## Mean nearest-neighbour distance and density for a set of crystals of space group P3m1

I calculated the mean nearest-neighbour distance and density of 10 crystals of space group P3m1 with MACE-MPA-0 in MACE, and the results are in the table below. The mean atomic mass in the table is not a result of the calculations. It follows directly from the formula.

| crystal | mean nearest-neighbour distance (Å) | density (g/cm³) | mean atomic mass (u) |
|---|---|---|---|
| AuPd2SnSb | 2.730 | 10.642 | 130 |
| In2NiSn | 2.798 | 7.486 | 102 |
| Sn5C | 2.536 | 5.814 | 101 |
| AlCoAg2 | 2.596 | 8.140 | 75 |
| SiGePb2C4 | 2.023 | 7.898 | 70 |
| HfNb3Al2C2 | 2.376 | 7.269 | 67 |
| Ga2InBP4 | 2.265 | 4.027 | 49 |
| Mg2CdO3 | 2.037 | 4.219 | 35 |
| Si5GeC4 | 1.952 | 3.470 | 26 |
| TiSi5C6 | 1.907 | 3.267 | 22 |

On the whole, the density tends to be higher where the mean atomic mass is higher. In2NiSn and AlCoAg2 go against this. The mean atomic mass of In2NiSn is higher (102 u against 75 u), but its density is lower than that of AlCoAg2 (7.486 g/cm³ against 8.140 g/cm³). It might seem that In2NiSn, with the heavier atoms, should be denser than AlCoAg2. It is less dense, though, because its atoms take up more room, at 22.57 Å³ per atom compared with 15.38 Å³.